The calculations covered 9 point defects in crystals that contain sulfur. They were done in VASP with PBEsol. The table records the change in volume per atom and distance to the site's neighbours for each.

| crystal | crystal structure | defect | change in volume (%) | mean distance to neighbours (Å) |
|---|---|---|---|---|
| Na3LiS4 | P3m1 | 12.5% N | -4.399 | 1.67 |
| Cd3HgSe2S2 | P3m1 | Cu-doped, cell of 32 atoms | -2.226 | 2.40 |
| Ge4Te3S | Pm | 8.33% As | -2.094 | 2.73 |
| PdPtTeS | Pmm2 | 12.5% Sb | -1.274 | 2.53 |
| CuS | P6_3/mmc | P-doped, cell of 36 atoms | -0.044 | 2.19 |
| ScCuTeS | Pmm2 | Zr-doped, cell of 32 atoms | 0.049 | 2.43 |
| Zn6TeSeS4 | P3m1 | Au-doped, cell of 36 atoms | 0.325 | 2.55 |
| MgS | P6_3mc | As-doped, cell of 48 atoms | 0.832 | 2.59 |
| MgIn2S4 | I4_1/amd | Sb-doped, cell of 28 atoms | 2.375 | 2.83 |

We saw a tendency in the table. Where the distance to the site's neighbours was larger, the change in volume per atom was mostly larger too. An exception appeared with Ge4Te3S with 8.33% As. Its distance to the site's neighbours of 2.73 Å exceeded the 2.43 Å of Zr-doped ScCuTeS. Its change in volume per atom of -2.094 % was nonetheless smaller than that of Zr-doped ScCuTeS, which was 0.049 %.